**Table of ionisation energy, band gap and electron affinity for single layers that contain sulfur**

This data set holds 7 single layers that contain sulfur with their ionisation energy, band gap and electron affinity, all calculated with HSEsol using VASP 6.6.1. Before these calculations, all structures were relaxed with PBE.

```
crystal       ionisation energy (eV)  band gap (eV)  electron affinity (eV)
Ge2SeS                           5.0           1.87                   3.170
As2S3                            6.7           3.22                   3.457
W3MoS8                           6.2           2.24                   3.978
ZrHf2TiS8                        6.8           1.47                   5.376
ZrHfSn4S12                       7.4           1.82                   5.530
HfNb2MoSe4S4                     6.2           0.51                   5.704
Hf3SnS8                          7.2           0.84                   6.355
```

The band gap was largest for As2S3 and smallest for HfNb2MoSe4S4, with values of 3.22 eV and 0.51 eV. In most pairs of crystals, the one with the larger electron affinity had the smaller band gap. As2S3 and Ge2SeS did not fit this. The electron affinity of As2S3 was larger (3.457 eV against 3.170 eV), but its band gap, 3.22 eV, was larger than the 1.87 eV of Ge2SeS. The 4 crystals that contain hafnium had a mean band gap of 1.16 eV, the others one of 2.44 eV.